# A table of crystals that contain carbon with their densities of states near the Fermi level

Let us work through a set of 13 crystals that contain carbon. Their densities of states near the Fermi level were calculated with SIESTA 5.4.2 at the vdW-DF-C09 level and are listed below. The atomic positions and cell shapes were taken from a relaxation with PBEsol. Note the difference in kind here: the mean atomic mass comes from the formula alone, not from the calculations.

| crystal | DOS within 0.2 eV of the Fermi level (states/eV per atom) | mean atomic mass (u) |
|---|---|---|
| Ti2SnC (P6_3/mmc) | 0.441 | 57 |
| Ti2Mo2CN (I-4m2) | 0.794 | 52 |
| MgPbSeC (R3m) | 0.228 | 81 |
| Zr2Hf3CN4 (Immm) | 0.290 | 79 |
| HfTaC2 (P4/mmm) | 0.265 | 96 |
| Ti2AlC (P6_3/mmc) | 0.331 | 34 |
| Ti2VCN2 (I4/mmm) | 0.395 | 31 |
| NbWSi3C5 (P3m1) | 0.318 | 42 |
| TiWC2 (R-3m) | 0.310 | 64 |
| NbAlPC (P3m1) | 0.350 | 41 |
| HfTi2CN2 (I4/mmm) | 0.364 | 52 |
| SiC (Cm) | 0.160 | 20 |
| Ti2Mo2CN (Imm2) | 0.734 | 52 |

If we sort the crystals by mean atomic mass, the density of states near the Fermi level values come out in no recognisable order. The 5 crystals that contain nitrogen have a mean density of states near the Fermi level of 0.515 states/eV per atom. For the others, the mean is 0.300 states/eV per atom.